# Formation energies of crystals of space group P-3m1

Below are the formation energies of 12 crystals of space group P-3m1. They come from PBE calculations in VASP. Mean atomic masses are taken from the formula alone.

| crystal | formation energy (eV/atom) | mean atomic mass (u) |
|---|---|---|
| Rb2ReF6 | -2.486 | 52.3 |
| ZrHf3Al4N8 | -1.157 | 52.9 |
| TiNb2MoN4 | -0.977 | 48.2 |
| NaLiAu2Te2 | -0.504 | 113.2 |
| AlIr3 | -0.319 | 150.9 |
| Mn3Al2Co6Sb | -0.286 | 57.8 |
| Lu2ScZn9 | -0.217 | 81.9 |
| Lu2ScCd9 | -0.193 | 117.2 |
| NiCuSb2 | -0.148 | 91.4 |
| MgCd2Ag3 | -0.131 | 95.5 |
| TaRu3N4 | 0.332 | 67.5 |
| NdMg5Cr4 | 0.522 | 47.4 |

The formation energy does not follow the mean atomic mass in any clear way here. The highest formation energy in the table belongs to NdMg5Cr4 (0.522 eV/atom). The lowest formation energy belongs to Rb2ReF6 (-2.486 eV/atom). Compare Rb2ReF6 and ZrHf3Al4N8. Their mean atomic masses, 52.3 u and 52.9 u, are almost equal. Their formation energies, -2.486 eV/atom and -1.157 eV/atom, are clearly different.